Values of surface energy and band gap for films with (11-20) faces

The table below holds the surface energy and band gap of 11 films with (11-20) faces. All values were calculated with r2SCAN in the unnamed plane-wave code.

```
crystal,crystal structure,film,surface energy (J/m²),band gap (eV)
ZnInAsSe(11-20),R3m,16.7 Å,0.45,1.21
GaInSb2(11-20),R3m,6.8 Å,0.49,0.31
BaRu2O6(11-20),P-31m,10.6 Å,0.58,0.00
CaSiGe(11-20),R3m,5.9 Å,0.97,0.00
MgSiN2(11-20),P3m1,6.2 Å,1.11,2.31
Mg2ZnCdO4(11-20),P3m1,8.3 Å,1.15,2.05
Ce2AsN(11-20),R-3m,7.5 Å,1.21,0.00
MgZn2N2(11-20),P-3m1,6.6 Å,1.36,0.98
MoN(11-20),WC type,4.3 Å,2.22,0.00
BN(11-20),wurtzite,10.2 Å,2.39,4.60
YNbN2(11-20),P6_3/mmc,4.7 Å,2.42,0.00
```

No clear relation between band gap and surface energy emerges from the table.